### Electronic permittivity, formation energy and minimum direct gap for crystals that contain zirconium

6 crystals that contain zirconium, each with its electronic permittivity, formation energy and minimum direct gap. The numbers come from my PBEsol calculations in VASP 6.6.1.

```
crystal        structure  electronic relative permittivity  formation energy (eV/atom)  minimum direct gap (eV)
ZrRhAs      half-Heusler                              16.8                     -1.0371                      1.4
ZrTiCd2O6             R3                               5.7                     -2.3872                      2.4
ZrHfN2F2           P-4m2                               6.4                     -2.4472                      3.6
ZrTiSnPbO6          Imm2                               6.9                     -2.4668                      2.1
Ca2ZrTiO6           I4/m                               5.4                     -3.3018                      2.9
ZrTiO4             I-4m2                               5.6                     -3.3117                      2.5
```

The electronic permittivity and the formation energy tend to rise together in this table. ZrTiSnPbO6 and ZrTiCd2O6 go against this. ZrTiSnPbO6 has the higher electronic permittivity (6.9 against 5.7), yet its formation energy is lower: -2.4668 eV/atom against -2.3872 eV/atom. Compare ZrTiCd2O6 and ZrTiO4: electronic permittivity 5.7 and 5.6, nearly equal. Formation energy -2.3872 eV/atom and -3.3117 eV/atom, clearly apart.